Using MACE 0.3.16 with MACE-MPA-0, the maximum zone-centre phonon frequency without LO shift, volume per atom and minimum optical phonon frequency of 11 crystals of space group Fmmm that contain tungsten were calculated, and they are listed in the following table.

```
crystal  max. phonon at Γ, no LO shift (cm⁻¹)  volume per atom (Å³)  min. optical phonon at Γ (cm⁻¹)
TiW2                                   239.18                  16.1                            115.1
W2MoSi6                                396.81                  13.5                            118.1
NbW2                                   221.00                  16.7                            116.6
Ta2Al9W                                383.73                  15.0                             70.8
TaW2                                   183.75                  16.8                            116.0
Nb2W3                                  216.28                  16.8                             62.4
NbW4                                   219.87                  16.4                             71.4
AgW2                                   115.32                  16.4                             33.8
Hf2W                                   133.72                  19.8                             41.0
AlW2                                   280.70                  15.4                             59.5
HfCoW                                  207.43                  15.7                             43.7
```

As a tendency, the volume per atom decreases as the maximum zone-centre phonon frequency without LO shift increases, so crystals with a higher maximum zone-centre phonon frequency without LO shift mostly show a smaller volume per atom. NbW2 and HfCoW break the pattern. The maximum zone-centre phonon frequency without LO shift is 221.00 cm⁻¹ for NbW2 and 207.43 cm⁻¹ for HfCoW, yet the volume per atom of NbW2, 16.7 Å³, is larger than the 15.7 Å³ of HfCoW.